For each of 6 films with (110) faces that contain nitrogen, the table gives the mean nearest-neighbour distance, minimum direct gap and surface energy as calculated with PBEsol in VASP 6.6.1.

```
crystal        crystal structure   film  mean nearest-neighbour distance (Å)  minimum direct gap (eV)  surface energy (J/m²)
Sc3Al2N5(110)             I4/mmm  8.7 Å                                 2.07                    0.816                   1.13
ScAlGaN3(110)               I4mm  8.6 Å                                 2.03                    1.563                   1.04
ScAlN2(110)               P4/mmm  6.4 Å                                 2.06                    1.276                   1.19
CaGeN2(110)                I-42d  3.8 Å                                 1.91                    1.645                   1.41
LiZnN(110)          half-Heusler  8.6 Å                                 2.05                    0.628                   1.17
AlN(110)             zinc blende  4.6 Å                                 1.82                    2.086                   2.53
```

No crystal in the table exceeds AlN(110) in minimum direct gap (2.086 eV), and none falls below LiZnN(110) (0.628 eV). The table shows a broad inverse relation between minimum direct gap and mean nearest-neighbour distance: a larger minimum direct gap usually accompanies a smaller mean nearest-neighbour distance. The trend does not hold for Sc3Al2N5(110) relative to LiZnN(110): minimum direct gap 0.816 eV against 0.628 eV, mean nearest-neighbour distance 2.07 Å against 2.05 Å. The crystal with the larger minimum direct gap thus has the larger mean nearest-neighbour distance.